### Table of maximum shift of a host atom and gap between filled and empty levels: point defects in crystals that contain cadmium

Using SIESTA, the maximum shift of a host atom and gap between filled and empty levels of 10 point defects in crystals that contain cadmium were calculated with WC. The results are set out in the table below.

```
crystal	crystal structure	defect	max. shift of a host atom (Å)	gap between filled and empty levels (eV)
CdCl2	–	Cd vacancy, sheet, cell of 35 atoms	0.06	0.00
Cd6Te3Se2S	P3m1	Se-on-Te antisite (site 3 of 3), cell of 36 atoms	0.14	0.11
CdF2	fluorite	Cd vacancy, cell of 23 atoms	0.18	0.00
Mg3Zn2CdO6	P3m1	Mg vacancy (site 2 of 3), cell of 35 atoms	0.29	0.00
CdCu2SnTe4	I-42m	Cd vacancy, cell of 31 atoms	0.32	0.00
CdTe	zinc blende	Te vacancy, cell of 31 atoms	0.65	1.06
MgCd2S3	P3m1	S vacancy (next to 4 Cd), cell of 23 atoms	0.73	1.46
CdHgS2	P3m1	S interstitial, cell of 37 atoms	0.98	0.05
Mg2ZnCdTe4	Cm	Te vacancy (next to 1 Cd, 2 Mg and 1 Zn), cell of 31 atoms	1.34	1.46
MgCdTe2	P3m1	Mg interstitial, cell of 37 atoms	2.87	0.51
```

As a rule, though not always, the crystals whose maximum shift of a host atom is larger are also those whose gap between filled and empty levels is larger. An exception is the Cd vacancy in CdCu2SnTe4: its maximum shift of a host atom is larger than that of the Se-on-Te antisite in Cd6Te3Se2S (0.32 Å against 0.14 Å), yet its gap between filled and empty levels is smaller (0.00 eV against 0.11 eV).

The Mg interstitial in MgCdTe2 and the S vacancy in MgCd2S3 also run against the tendency. Although the maximum shift of a host atom of the Mg interstitial in MgCdTe2 is larger (2.87 Å, compared with 0.73 Å for the S vacancy in MgCd2S3), its gap between filled and empty levels is smaller, at 0.51 eV as opposed to 1.46 eV. Averaged over the 4 crystals that contain magnesium, the gap between filled and empty levels is 0.86 eV. Over the remaining crystals it is 0.20 eV.